PBE calculations in the unnamed plane-wave code give the density and volume per atom shown below for 12 crystals of space group P-6m2. Unlike the other columns, the mean atomic mass follows from the formula alone.

```
crystal,density (g/cm³),volume per atom (Å³),mean atomic mass (u)
MgH6,0.9,8.45,4.3
LiBe4,1.0,14.41,8.6
Li2P,1.3,18.49,15.0
ZnO5,2.7,14.84,24.2
Mg,1.7,24.30,24.3
Sc3Al2,2.9,21.62,37.8
CsLi2,1.8,45.48,48.9
GdOsS3,5.7,25.88,88.7
TiSiTe3,5.3,28.89,91.8
Zr4Ag,6.3,25.03,94.6
In2TeS,2.8,58.37,97.3
GaRe2Sb3,5.9,37.77,134.6
```

A higher mean atomic mass mostly goes with a larger volume per atom. An exception: Zr4Ag has the higher mean atomic mass (94.6 u against 48.9 u for CsLi2) but a smaller volume per atom (25.03 Å³ against 45.48 Å³).